## The elastic constant C33 and elastic constant C12 of crystals that contain silicon as calculated

I used tblite 0.8.0 with GFN1-xTB to calculate the elastic constant C33 and elastic constant C12 of 16 crystals that contain silicon. The table collects the results.

| crystal | C33 (GPa) | C12 (GPa) |
|---|---|---|
| TiSi8SnC10 (R3m) | 382.5 | 128.54 |
| Si3Ge3PbC (P3m1) | 157.1 | 58.98 |
| Si4Ge5Sn (I-4) | 112.7 | 51.61 |
| Si5SnN8 (I-4) | 242.4 | 157.82 |
| Si2GeSn3 (P3m1) | 102.5 | 52.20 |
| Si4GePbN8 (R3m) | 361.1 | 92.13 |
| Si5Sn (P31m) | 164.4 | 56.26 |
| Si3Sn13 (P3m1) | 104.3 | 51.15 |
| Si2Ge7Sn (R3m) | 124.9 | 48.53 |
| Si4GeSnC4 (P3m1) | 334.8 | 84.52 |
| TaSi3Ge2C2 (P3m1) | 226.5 | 66.04 |
| Si4GeSn (P3m1) | 143.0 | 49.92 |
| Co3PdSi4 (R3) | 210.4 | 135.82 |
| SiSn5 (P-3m1) | 100.4 | 56.80 |
| Si2Ge (P-3m1) | 148.6 | 53.04 |
| Co6NiPtSi8 (R3) | 192.3 | 126.38 |

Crystals with a higher elastic constant C12 mostly have a higher elastic constant C33 as well. I note SiSn5 and Si4GeSn as one departure from the rule. The elastic constant C12 of SiSn5 (56.80 GPa) is higher than that of Si4GeSn (49.92 GPa), and still its elastic constant C33, 100.4 GPa, is lower than 143.0 GPa.